# Crystals of space group P-62m: density, elastic constant C12 and elastic constant C33

Using the unnamed code with PBEsol, the density, elastic constant C12 and elastic constant C33 were calculated for 8 crystals of space group P-62m, and the results are collected below.

```
crystal,density (g/cm³),C12 (GPa),C33 (GPa)
Fe6Ge2C,8.5,203,282.39
Fe6Ge2B,8.3,169,246.64
TaPdSi,11.8,154,306.91
TiTaGe,10.5,119,255.04
ZrHfSn,9.8,87,148.89
Cd6SeS5,6.2,67,141.78
YAgSn,7.7,49,132.75
BaBr2,5.1,28,43.90
```

As a rule, though not without exception, the crystals with a higher elastic constant C33 also show a higher density. The tendency does not hold for Fe6Ge2C and TiTaGe. Although Fe6Ge2C has a higher elastic constant C33 (282.39 GPa, against 255.04 GPa for TiTaGe), its density of 8.5 g/cm³ is lower than the 10.5 g/cm³ of TiTaGe. Of all entries, the density is highest for TaPdSi, at 11.8 g/cm³, and lowest for BaBr2, at 5.1 g/cm³.